The table lists mean nearest-neighbour distance and formation energy for 11 crystals of space group R3m that contain nitrogen. We compute every value with PBE, running Quantum ESPRESSO 7.5.

| crystal | mean nearest-neighbour distance (Å) | formation energy (eV/atom) |
|---|---|---|
| YSc2AlN4 | 2.235 | −1.5729 |
| Hf2Ti2CN3 | 2.199 | −1.5331 |
| Hf2NbN2 | 2.243 | −1.3278 |
| Hf3V2CN4 | 2.183 | −1.2474 |
| ScAlGa2N4 | 2.126 | −0.7284 |
| TiWCN | 2.134 | −0.6880 |
| NbMoCN | 2.144 | −0.4572 |
| AlGaPN | 2.050 | −0.3799 |
| AlIn3N4 | 2.069 | −0.1855 |
| GaInSbN | 2.214 | 0.1426 |
| AlAuN2 | 1.967 | 0.2293 |

Mean nearest-neighbour distance and formation energy tend to pull in opposite directions here: a larger mean nearest-neighbour distance usually comes with a lower formation energy. Take GaInSbN and ScAlGa2N4. The mean nearest-neighbour distance of GaInSbN is larger, 2.214 Å against 2.126 Å, but its formation energy, 0.1426 eV/atom, is higher than that of ScAlGa2N4, −0.7284 eV/atom. Hf2NbN2 has the largest mean nearest-neighbour distance in the table, 2.243 Å, and AlAuN2 has the smallest, 1.967 Å.